Below are the band gaps of 6 crystals of space group P-4m2 that contain bismuth. These were computed, not measured. We used LDA as run in FLEUR MaX-R8.1. The geometries came from an earlier relaxation with PBEsol. The mean atomic mass was not a result of the calculations. It followed from the formula.

| crystal | mean atomic mass (u) | band gap (eV) |
|---|---|---|
| Li2Mg2BiAs | 57.73 | 0.473 |
| Zr2Co2BiSb | 105.18 | 1.019 |
| YScNi2Bi2 | 111.53 | 0.186 |
| Zr2GaBiTe2 | 119.39 | 0.000 |
| Zr2InBiTe2 | 126.91 | 0.000 |
| In2BiAs | 128.39 | 0.000 |

Mean atomic mass and band gap tended to move in opposite directions. A higher mean atomic mass usually came with a smaller band gap. Compare Zr2Co2BiSb with Li2Mg2BiAs. The mean atomic mass of Zr2Co2BiSb was 105.18 u, that of Li2Mg2BiAs was 57.73 u. The band gap came to 1.019 eV and 0.473 eV. So the band gap of Zr2Co2BiSb was larger, against the tendency.